Set: 15 films that contain silver. Quantities: surface energy and mean nearest-neighbour distance. Source: MACE-MPA-0 calculations in MACE.

| crystal | crystal structure | film | surface energy (J/m²) | mean nearest-neighbour distance (Å) |
|---|---|---|---|---|
| Li2AgBr3(010) | C2/m | 12.0 Å | 0.201 | 2.64 |
| InAgSe2(110) | I-42d | 4.3 Å | 0.269 | 2.57 |
| Cu3AgO2(0001) | R-3m | 6.2 Å | 0.294 | 1.93 |
| ScAgS2(11-20) | R3m | 7.5 Å | 0.474 | 2.45 |
| Cu2AgSn(001) | Cmcm | 4.4 Å | 0.664 | 2.67 |
| Al5Ag(100) | C2/m | 21.0 Å | 0.705 | 2.83 |
| LaAgO2(11-20) | R-3m | 7.7 Å | 0.708 | 2.13 |
| LaAgSO(100) | P4/nmm | 16.4 Å | 0.821 | 2.46 |
| Al4Ag3(100) | C2/m | 17.2 Å | 0.826 | 2.72 |
| InAgO2(10-10) | R-3m | 5.7 Å | 0.954 | 2.08 |
| LaCoAgGe2(100) | I-4m2 | 8.4 Å | 0.982 | 2.54 |
| AgAu2Pt3(100) | C2 | 7.0 Å | 0.998 | 2.78 |
| La2CuAgSi2(11-20) | P-6m2 | 6.4 Å | 1.065 | 2.63 |
| ScAg(110) | CsCl type | 7.3 Å | 1.079 | 2.94 |
| RhAgO2(11-20) | R-3m | 7.8 Å | 1.087 | 2.04 |

In this set, the surface energy does not follow the mean nearest-neighbour distance. Li2AgBr3(010) and La2CuAgSi2(11-20) nearly match in mean nearest-neighbour distance (2.64 Å, 2.63 Å). In surface energy they are well apart (0.201 J/m², 1.065 J/m²).